A survey of density of states near the Fermi level and Fermi velocity in crystals of space group P4/mmm that contain gold

For 12 crystals of space group P4/mmm that contain gold, the density of states near the Fermi level and Fermi velocity were calculated with WC, using FLEUR. The results are collected in the table that follows. The geometries were not optimised in these calculations but taken from an earlier relaxation with PBEsol. The mean atomic mass is included for reference. It depends only on the formula and not on any calculation.

```
crystal	DOS within 0.2 eV of the Fermi level (states/eV per atom)	mean Fermi velocity (×10⁵ m/s)	mean atomic mass (u)
Co2AuSn	0.760	2.099	108
FeAuPt2	0.952	3.090	161
Ni2AuSn	0.584	3.867	108
AuPt	0.803	5.019	196
ZnNiAu2	0.278	5.222	130
TaAu	0.661	6.288	189
Cu2AuSn	0.304	10.433	111
CuAu	0.310	10.833	130
Ag2AuSn	0.315	11.102	133
Ag3Au	0.281	11.611	130
AgAu	0.278	12.280	152
InAu	0.278	12.405	156
```

Similar densities of states near the Fermi level of 0.278 states/eV per atom and 0.281 states/eV per atom conceal a clear difference in Fermi velocity between ZnNiAu2 and Ag3Au: 5.222 ×10⁵ m/s compared with 11.611 ×10⁵ m/s. Where the density of states near the Fermi level is higher, the Fermi velocity is generally lower. The tendency does not hold everywhere. For Ag2AuSn, the density of states near the Fermi level is 0.315 states/eV per atom, above the 0.278 states/eV per atom of ZnNiAu2, but the Fermi velocity of Ag2AuSn, 11.102 ×10⁵ m/s, is higher than that of ZnNiAu2, 5.222 ×10⁵ m/s. Separating out the 3 crystals that contain silver gives an average density of states near the Fermi level of 0.291 states/eV per atom for this group and 0.548 states/eV per atom for all others.